We report the shear modulus and elastic constant C12 of 14 crystals of space group R3. All values were computed with MACE-MPA-0 in MACE 0.3.16.

```
crystal,shear modulus (GPa),C12 (GPa)
Al3GaO6,128,159.2
Al3InO6,109,153.5
LuAl3O6,101,161.2
TiAl2GaO6,91,167.0
Nb3AlCuMo3,86,123.2
Ti3MoGe4,48,110.7
ZnCdGePbO6,39,135.2
InFeBi2O6,37,107.1
MgZn4CdO6,34,96.1
K2NbBiO6,27,69.6
Zn5CdSe4S2,24,44.0
Al2In2S3O3,19,127.7
Na3NbH6O7,19,24.9
LaRuBi2O6,17,100.4
```

In most cases, the crystals with a higher shear modulus also have a higher elastic constant C12. An exception appears for MgZn4CdO6 and Al2In2S3O3. Their shear moduli are 34 GPa and 19 GPa, so the shear modulus of MgZn4CdO6 is higher. Their elastic constants C12 are 96.1 GPa and 127.7 GPa, so the elastic constant C12 of MgZn4CdO6 is lower.

Al3GaO6 has the highest shear modulus in the table, at 128 GPa. LaRuBi2O6 has the lowest, at 17 GPa. Averaged over the 6 crystals that contain aluminium, the shear modulus is 89 GPa. The other crystals give a mean of 31 GPa.